# A table of minimum direct gaps for crystals that contain selenium

I calculated the minimum direct gaps of 7 crystals that contain selenium with LDA, using SIESTA 5.4.2, and the values are collected below. I used structures that had been relaxed beforehand with HSE06. Unlike the other columns, the mean atomic mass follows directly from the formula.

| crystal | structure | minimum direct gap (eV) | mean atomic mass (u) |
|---|---|---|---|
| SnPb4TeSe4 | R3m | 0.3 | 139 |
| Al4HgAs4Se | R3m | 1.0 | 69 |
| Zn2Cd2SeS3 | R3m | 1.1 | 66 |
| AlAgSe2 | I-42d | 1.2 | 73 |
| ZnAl4As4Se | R3m | 1.5 | 55 |
| MgAl4As4Se | R3m | 1.6 | 51 |
| Mg2CdSe3 | Cc | 1.8 | 66 |

- At the top of the range in minimum direct gap is Mg2CdSe3 with 1.8 eV, at the bottom SnPb4TeSe4 with 0.3 eV.
- As a tendency, the crystals whose mean atomic mass is higher have a smaller minimum direct gap.
- An exception to this tendency: Mg2CdSe3 has a mean atomic mass of 66 u, above the 55 u of ZnAl4As4Se, but its minimum direct gap (1.8 eV) is larger than that of ZnAl4As4Se (1.5 eV).